Here are 9 point defects in crystals that contain oxygen with their distance to the site's neighbours and change in volume per atom. Every value comes from a PET-OMat-S calculation in UPET.

| crystal | crystal structure | defect | mean distance to neighbours (Å) | change in volume (%) |
|---|---|---|---|---|
| ZrO2 | Ccce | 12.5% F, +1.5% biaxial strain in the (110) plane | 2.25 | 0.617 |
| Si3GeO8 | C2 | 12.5% N | 1.78 | 1.558 |
| HfTiO4 | C2 | 5% F | 2.22 | 0.410 |
| LuVO4 | I4_1/a | Ti-doped, cell of 24 atoms | 1.85 | 0.724 |
| CaTiGeO5 | C2/c | In-doped, cell of 32 atoms | 2.15 | 3.171 |
| HfO2 | P2_1/c | 12.5% F | 2.40 | 5.011 |
| LaYO3 | P3m1 | 25% Ti, −1.2% biaxial strain in the (0001) plane | 1.90 | 1.869 |
| Ta2O5 | Cmmm | 12.5% Zr | 2.09 | 1.536 |
| Zn3CdO4 | Amm2 | 16.7% Cu | 2.03 | -0.359 |

Looking at change in volume per atom, the range runs from -0.359 % for Zn3CdO4 with 16.7% Cu up to 5.011 % for HfO2 with 12.5% F. Plot change in volume per atom against distance to the site's neighbours for this set and you get a scatter without an obvious trend.